**The density and volume per atom of crystals that contain tin, as calculated**

Here are 13 crystals that contain tin with their density and volume per atom, calculated with PBE using VASP 6.6.1. Unlike the other columns, the mean atomic mass is simply worked out from the formula.

| crystal | density (g/cm³) | mean atomic mass (u) | volume per atom (Å³) |
|---|---|---|---|
| TiSn2Te3 (P4mm) | 5.10 | 111.35 | 36.27 |
| Hf2SnTe6 (P1) | 6.67 | 137.92 | 34.34 |
| Sn2Sb (P4/nmm) | 6.54 | 119.73 | 30.42 |
| SnTe (P6/mmm) | 6.74 | 123.16 | 30.34 |
| Nb2SnTe3 (P4mm) | 7.66 | 114.55 | 24.85 |
| SnAs2 (I4/mmm) | 6.53 | 89.52 | 22.77 |
| Sn2PbO3 (P4/nmm) | 6.85 | 82.10 | 19.90 |
| MgSn2N2 (P4mm) | 5.10 | 57.95 | 18.88 |
| Sn2TeO3 (Immm) | 6.08 | 68.84 | 18.79 |
| GeSn2O3 (P6/mmm) | 6.20 | 59.67 | 15.98 |
| SnO2 (R-3m) | 5.76 | 50.24 | 14.49 |
| ZnSnN2 (I-42d) | 6.31 | 53.03 | 13.95 |
| Ni3Sn (Fm-3m) | 9.36 | 73.70 | 13.08 |

In terms of volume per atom, the range runs from 13.08 Å³ for Ni3Sn up to 36.27 Å³ for TiSn2Te3. Crystals with a higher mean atomic mass mostly have a larger volume per atom as well, though not in every case. SnTe and TiSn2Te3 go the other way. The mean atomic mass is 123.16 u for SnTe and 111.35 u for TiSn2Te3, so higher for SnTe, but the volume per atom of SnTe is smaller, 30.34 Å³ against 36.27 Å³. Comparing Ni3Sn with MgSn2N2 also breaks the pattern. With 73.70 u, Ni3Sn has the higher mean atomic mass of the two (against 57.95 u for MgSn2N2), while its volume per atom of 13.08 Å³ is smaller than the 18.88 Å³ of MgSn2N2.